# A table of lattice parameter a, density and formation energy for crystals of space group P-62m that contain carbon

We calculated the lattice parameter a, density and formation energy of 10 crystals of space group P-62m that contain carbon with r2SCAN. The calculations used VASP. The table gives the results. The mean atomic mass comes from the chemical formula, not from the calculations.

| crystal | a (Å) | density (g/cm³) | mean atomic mass (u) | formation energy (eV/atom) |
|---|---|---|---|---|
| Y3CCl5 | 7.795 | 3.57 | 50.7 | -1.4290 |
| Y3H5C | 6.305 | 4.06 | 31.5 | -0.3412 |
| Y3CF5 | 6.542 | 4.78 | 41.5 | -3.1670 |
| Ti2W3SiC6 | 6.139 | 8.85 | 62.3 | -0.1928 |
| TaNb5C6 | 5.385 | 8.87 | 59.8 | -0.5996 |
| TaNb5C3N3 | 5.255 | 9.17 | 60.3 | -0.9851 |
| Ta2NbC3 | 5.296 | 11.17 | 81.8 | -0.2420 |
| Ta3Nb2WC6 | 5.242 | 11.99 | 82.0 | -0.2499 |
| TaC | 5.298 | 13.17 | 96.5 | -0.2188 |
| Ta3NbW2C6 | 5.197 | 13.34 | 89.6 | -0.2438 |

Crystals with a larger lattice parameter a tend to have a lower density. TaC and TaNb5C3N3 go against this trend. The lattice parameter a of TaC is larger (5.298 Å against 5.255 Å). Yet its density is higher: 13.17 g/cm³ against 9.17 g/cm³. The mean lattice parameter a is 6.881 Å among the 3 crystals that contain yttrium and 5.402 Å among the remaining ones.